# Films with (010) faces compared by electron affinity, minimum direct gap and ionisation energy

What follows is a table of 9 films with (010) faces, each given with its electron affinity, minimum direct gap and ionisation energy. None of these figures was measured: they come from calculations with r2SCAN, carried out in VASP.

```
crystal         crystal structure             film  electron affinity (eV)  minimum direct gap (eV)  ionisation energy (eV)
AlGaS3(010)                    Cc            9.6 Å                   4.187                    2.466                    6.65
CaH2(010)                    Pnma            3.6 Å                   1.648                    4.213                    5.74
CsBaI3(010)                  Pnma            7.9 Å                   1.725                    4.070                    5.74
Tl3AsSe2S(010)                 Cm            4.8 Å                   2.458                    2.264                    4.69
Al3Sb2As(010)                Imm2            6.4 Å                   4.956                    0.541                    5.39
MgGeP2(010)                Pna2_1            8.2 Å                   4.051                    1.812                    5.71
SiGe(010)                      Cm  7.9 Å, H-capped                   3.327                    1.382                    4.71
HgP4(010)                  P2_1/c           15.6 Å                   4.425                    0.727                    5.13
AlGa2As3(010)                Imm2           12.1 Å                   4.128                    1.752                    5.37
```

Of all the entries, CaH2(010) shows the largest minimum direct gap and Al3Sb2As(010) the smallest: 4.213 eV against 0.541 eV. A larger minimum direct gap usually goes along with a smaller electron affinity, although the pattern is not strict. The tendency does not hold everywhere. For AlGaS3(010), the minimum direct gap is 2.466 eV, above the 1.382 eV of SiGe(010), but the electron affinity of AlGaS3(010), 4.187 eV, is larger than that of SiGe(010), 3.327 eV.